### Crystals of space group F-43m: transverse speed of sound and Poisson's ratio

What follows is a table of 14 crystals of space group F-43m, each given with its transverse speed of sound and Poisson's ratio. None of these figures was measured: they come from calculations with PET-OMat-S, carried out in UPET 0.3.1.

\begin{tabular}{lrr}
\hline
crystal & transverse speed of sound (km/s) & Poisson's ratio \\
\hline
YHfFe4 & 2.39 & 0.258 \\
Ni4SiGeO8 & 4.02 & 0.289 \\
TaReW2 & 2.70 & 0.293 \\
SrNiWPbO6 & 2.80 & 0.300 \\
ErYCdAg & 1.81 & 0.311 \\
Hf5SiN8 & 3.05 & 0.313 \\
Fe2CoGe & 3.12 & 0.315 \\
SrTiCuH6 & 2.62 & 0.322 \\
VAl4HgSe8 & 2.21 & 0.329 \\
HfNi4Sn & 2.35 & 0.338 \\
CsRbInAgCl6 & 1.56 & 0.340 \\
TiNiWMo & 2.37 & 0.359 \\
LaCeCu4 & 1.44 & 0.393 \\
CdAu5 & 1.07 & 0.424 \\
\hline
\end{tabular}

Broadly speaking, transverse speed of sound and Poisson's ratio move in opposite directions in this table. One departure from the rule concerns Fe2CoGe and YHfFe4. Although Fe2CoGe has the higher transverse speed of sound (3.12 km/s, compared with 2.39 km/s), its Poisson's ratio of 0.315 is higher than the 0.258 of YHfFe4. Those 4 crystals that contain nickel average 2.88 km/s in transverse speed of sound, while the remaining ones average 2.20 km/s. Similar transverse speeds of sound of 2.39 km/s and 2.37 km/s conceal a clear difference in Poisson's ratio between YHfFe4 and TiNiWMo: 0.258 compared with 0.359. Of all the entries, Ni4SiGeO8 shows the highest transverse speed of sound and CdAu5 the lowest: 4.02 km/s against 1.07 km/s.